For 7 mercury vacancies, the outward shift of the neighbours, maximum shift of a host atom and density of states near the Fermi level were calculated at the PBEsol level using VASP. The results are collected in the following table.

```json
[
  {"crystal": "Hg", "crystal structure": "P6/mmm", "defect": "Hg vacancy (11-fold site), cell of 26 atoms", "mean outward shift of neighbours (Å)": -0.198, "max. shift of a host atom (Å)": 1.25, "DOS within 0.4 eV of the Fermi level (states/eV per atom)": 0.3},
  {"crystal": "Na2HgSn", "crystal structure": "F-43m", "defect": "Hg vacancy, cell of 31 atoms", "mean outward shift of neighbours (Å)": -0.158, "max. shift of a host atom (Å)": 0.33, "DOS within 0.4 eV of the Fermi level (states/eV per atom)": 0.2},
  {"crystal": "LaHg2", "crystal structure": "P6/mmm", "defect": "Hg vacancy, cell of 35 atoms", "mean outward shift of neighbours (Å)": -0.161, "max. shift of a host atom (Å)": 0.16, "DOS within 0.4 eV of the Fermi level (states/eV per atom)": 0.7},
  {"crystal": "KHg2", "crystal structure": "Imma", "defect": "Hg vacancy, cell of 23 atoms", "mean outward shift of neighbours (Å)": 0.005, "max. shift of a host atom (Å)": 0.11, "DOS within 0.4 eV of the Fermi level (states/eV per atom)": 0.4},
  {"crystal": "LiHg", "crystal structure": "R-3m", "defect": "Hg vacancy, cell of 31 atoms", "mean outward shift of neighbours (Å)": -0.039, "max. shift of a host atom (Å)": 0.06, "DOS within 0.4 eV of the Fermi level (states/eV per atom)": 0.3},
  {"crystal": "YHg", "crystal structure": "CsCl type", "defect": "Hg vacancy, cell of 31 atoms", "mean outward shift of neighbours (Å)": -0.048, "max. shift of a host atom (Å)": 0.05, "DOS within 0.4 eV of the Fermi level (states/eV per atom)": 1.0},
  {"crystal": "BaHg", "crystal structure": "CsCl type", "defect": "Hg vacancy, cell of 31 atoms", "mean outward shift of neighbours (Å)": 0.031, "max. shift of a host atom (Å)": 0.03, "DOS within 0.4 eV of the Fermi level (states/eV per atom)": 0.8}
]
```

The highest density of states near the Fermi level in the table belongs to the Hg vacancy in YHg, with 1.0 states/eV per atom. The lowest belongs to the Hg vacancy in Na2HgSn, with 0.2 states/eV per atom. In general, the larger the maximum shift of a host atom, the lower the density of states near the Fermi level, although the trend is not strict. Compare the Hg vacancy in LaHg2 and the Hg vacancy in LiHg: the maximum shift of a host atom is 0.16 Å for the Hg vacancy in LaHg2 and 0.06 Å for the Hg vacancy in LiHg, so the Hg vacancy in LaHg2 has the larger maximum shift of a host atom. Its density of states near the Fermi level, however, is higher: 0.7 states/eV per atom against 0.3 states/eV per atom.